# Results for crystals of space group I4_1/amd: volume per atom and net spin moment per atom

Calculations with PBE in VASP were carried out for 8 crystals of space group I4_1/amd. The table gives the resulting volume per atom and net spin moment per atom. The column for mean atomic mass is computed from the formula of each crystal and is independent of the method used.

| crystal | mean atomic mass (u) | volume per atom (Å³) | net moment per atom (μB) |
|---|---|---|---|
| CaFe9Si2 | 49.90 | 13.00 | 1.6 |
| LiErO2 | 51.55 | 12.83 | 0.8 |
| FeB | 33.33 | 8.02 | 0.7 |
| ZrCoCuAs | 72.16 | 14.95 | 0.3 |
| CeNO4 | 36.35 | 12.23 | 0.2 |
| HfMn2P | 79.84 | 13.26 | 0.0 |
| TiMnCuAs | 60.32 | 14.27 | 0.0 |
| ScCr8CoSi2 | 48.00 | 12.86 | 0.0 |

The largest volume per atom in the table belongs to ZrCoCuAs (14.95 Å³), the smallest to FeB (8.02 Å³). In general, the mean atomic mass is higher where the volume per atom is larger, with some exceptions. The tendency does not hold for CaFe9Si2 and LiErO2: with 13.00 Å³ the volume per atom of CaFe9Si2 is larger than the 12.83 Å³ of LiErO2, while the mean atomic mass of CaFe9Si2, 49.90 u, is lower than that of LiErO2, 51.55 u. With a volume per atom of 13.00 Å³, CaFe9Si2 is close to HfMn2P (13.26 Å³). Their mean atomic masses, however, are clearly different: 49.90 u for CaFe9Si2 and 79.84 u for HfMn2P.